### Computed Young's modulus, elastic constant C11 and product of resistivity and mean free path for a set of crystals that contain thallium

This memo collects calculated Young's modulus, elastic constant C11 and product of resistivity and mean free path for 6 crystals that contain thallium. The calculations were run with PBEsol in VASP.

| crystal | Young's modulus (GPa) | C11 (GPa) | resistivity × mean free path (×10⁻¹⁶ Ω m²) |
|---|---|---|---|
| Li2MgTl (Heusler) | 49.2 | 39.6 | 11.247 |
| SrTl (CsCl type) | 44.2 | 42.7 | 13.780 |
| Na2Tl (P6/mmm) | 18.5 | 28.9 | 14.494 |
| TlCu2S2 (I4/mmm) | 56.2 | 97.8 | 19.848 |
| TlCu2Se2 (I4/mmm) | 52.1 | 82.6 | 20.663 |
| La3TlC (Pm-3m) | 91.2 | 113.9 | 21.609 |

At the upper end of the product of resistivity and mean free path values is La3TlC, with 21.609 ×10⁻¹⁶ Ω m². At the lower end is Li2MgTl, with 11.247 ×10⁻¹⁶ Ω m². The product of resistivity and mean free path and the elastic constant C11 mostly move in the same direction. A crystal with a larger product of resistivity and mean free path usually also has a higher elastic constant C11. One exception: Na2Tl has a larger product of resistivity and mean free path than Li2MgTl (14.494 ×10⁻¹⁶ Ω m² against 11.247 ×10⁻¹⁶ Ω m²), while the elastic constant C11 of Na2Tl is lower (28.9 GPa against 39.6 GPa).